# Minimum direct gap and mean nearest-neighbour distance of crystals of space group R3m

For 11 crystals of space group R3m, I calculated minimum direct gap and mean nearest-neighbour distance with WC in SIESTA, and the table collects them. Mean atomic masses are taken from the formulas rather than calculated.

| crystal | minimum direct gap (eV) | mean nearest-neighbour distance (Å) | mean atomic mass (u) |
|---|---|---|---|
| BaHfO2F2 | 4.6 | 2.1905 | 64 |
| SrHfO2F2 | 4.6 | 2.1675 | 56 |
| CaHfO2F2 | 4.5 | 2.1441 | 48 |
| ZrTiPb2O6 | 2.6 | 2.0858 | 65 |
| Mg2ZnGeO4 | 2.1 | 2.1572 | 31 |
| SnPbO3 | 1.7 | 2.1322 | 75 |
| MgZn2Cd2S5 | 1.6 | 2.4036 | 54 |
| Li2ZnCdP2 | 1.0 | 2.5023 | 42 |
| Zn3CdHgS5 | 0.8 | 2.3867 | 67 |
| ZnCdTeSe | 0.7 | 2.5540 | 96 |
| MgSnTeSe | 0.7 | 2.9184 | 87 |

Averaged over the 3 crystals that contain hafnium, the minimum direct gap is 4.6 eV, compared with 1.4 eV for the rest. In general, a larger minimum direct gap goes with a smaller mean nearest-neighbour distance in this table. Compare BaHfO2F2 with SnPbO3: BaHfO2F2 has the larger minimum direct gap, 4.6 eV against 1.7 eV, while its mean nearest-neighbour distance of 2.1905 Å is larger than the 2.1322 Å of SnPbO3.